# Band gap and effective electron mass: results for single layers

Calculations with revPBE in GPAW gave band gap and effective electron mass for 9 single layers, as tabulated below. The calculations used structures previously relaxed with PBEsol.

<table>
<tr><th>crystal</th><th>band gap (eV)</th><th>electron mass (mₑ)</th></tr>
<tr><td>HfO2</td><td>4.957</td><td>1.4</td></tr>
<tr><td>SbAs3Te3Se3</td><td>0.666</td><td>0.1</td></tr>
<tr><td>Bi3SbTe3Se3</td><td>0.923</td><td>0.1</td></tr>
<tr><td>Ba3ICl5</td><td>5.071</td><td>0.6</td></tr>
<tr><td>BiSbAs2Te3Se3</td><td>0.677</td><td>0.1</td></tr>
<tr><td>HfSe2</td><td>0.445</td><td>0.3</td></tr>
<tr><td>Pb3ICl5</td><td>3.018</td><td>0.4</td></tr>
<tr><td>MnPbI2Cl2</td><td>2.010</td><td>2.3</td></tr>
<tr><td>HfSn2S6</td><td>1.109</td><td>0.4</td></tr>
</table>

Band gap and effective electron mass tend to rise together: where band gap is larger, effective electron mass is usually larger. Bi3SbTe3Se3 and HfSe2 run against this tendency. Bi3SbTe3Se3 has the larger band gap, 0.923 eV against 0.445 eV, yet its effective electron mass is smaller: 0.1 mₑ against 0.3 mₑ. The 4 entries that contain selenium have an average effective electron mass of 0.1 mₑ, compared with 1.0 mₑ for all other entries.